For each of 12 films that contain oxygen, the table gives the ionisation energy, surface energy and minimum direct gap as calculated with AM05 in SIESTA.

| crystal | crystal structure | film | ionisation energy (eV) | surface energy (J/m²) | minimum direct gap (eV) |
|---|---|---|---|---|---|
| RbReO4(001) | I4_1/a | 16.2 Å | 7.3 | 0.1 | 4.187 |
| AgAsO2(001) | C2 | 18.9 Å | 5.0 | 0.3 | 2.488 |
| NbCuO3(100) | C2/m | 10.2 Å | 5.7 | 0.4 | 1.499 |
| TiSnO4(100) | I-4m2 | 3.9 Å | 7.6 | 0.6 | 3.092 |
| GeO2(0001) | P3_221 | 9.5 Å | 8.1 | 0.6 | 3.446 |
| Ta2O5(010) | Cmmm | 6.6 Å | 5.3 | 0.7 | 2.848 |
| Cu2O(111) | Pn-3m | 7.3 Å | 4.9 | 1.0 | 0.672 |
| LiTaO3(11-20) | R-3 | 10.5 Å | 6.9 | 1.1 | 4.151 |
| In2O3(10-11) | R-3c | 9.2 Å | 6.3 | 1.5 | 0.840 |
| Ta2ZnO6(001) | P4_2/mnm | 9.2 Å | 7.6 | 1.8 | 2.894 |
| SiO2(0001) | P3_121 | 10.9 Å | 8.4 | 2.4 | 3.828 |
| ZrHfO4(001) | P2_1 | 10.5 Å | 3.5 | 2.6 | 2.783 |

Crystals with a larger minimum direct gap mostly have a higher ionisation energy as well. Against this trend, RbReO4(001) has an ionisation energy of 7.3 eV, which is lower than the 8.1 eV of GeO2(0001), although its minimum direct gap of 4.187 eV is larger than the 3.446 eV of GeO2(0001).

Of the crystals in the table, RbReO4(001) has the largest minimum direct gap, at 4.187 eV, and Cu2O(111) has the smallest minimum direct gap, at 0.672 eV. Although Ta2O5(010) and Ta2ZnO6(001) match closely in minimum direct gap (2.848 eV against 2.894 eV), their ionisation energy is clearly different (5.3 eV against 7.6 eV).